### Crystals of space group I422: lattice parameter c, density and volume per atom

For 7 crystals of space group I422, the table gives lattice parameter c, density and volume per atom. The values come from WC calculations that I run in SIESTA. The column with the mean atomic mass needs no calculation beyond the formula.

| crystal | c (Å) | mean atomic mass (u) | density (g/cm³) | volume per atom (Å³) |
|---|---|---|---|---|
| Al4CuPt | 4.95 | 61.09 | 6.6 | 15.45 |
| In4NiCu | 5.25 | 96.92 | 8.7 | 18.56 |
| In4CuAu | 5.36 | 119.97 | 9.6 | 20.72 |
| In4CuAg | 5.37 | 105.12 | 8.4 | 20.74 |
| Na4MgCu | 5.42 | 29.97 | 1.8 | 27.53 |
| Na4MgAu | 5.46 | 52.21 | 3.1 | 27.73 |
| Na4MgAg | 5.62 | 37.36 | 2.1 | 28.91 |

- Na4MgAg has the largest lattice parameter c in the table, 5.62 Å, and Al4CuPt the smallest, 4.95 Å.
- Every crystal takes the same place in the ranking by lattice parameter c as in the ranking by volume per atom.
- Of the crystals in the table, 3 contain sodium. Their mean lattice parameter c is 5.50 Å, against 5.23 Å for the others.
- With one element going down a group (Na4MgCu 5.42 Å, Na4MgAg 5.62 Å, Na4MgAu 5.46 Å), the lattice parameter c changes direction along the way.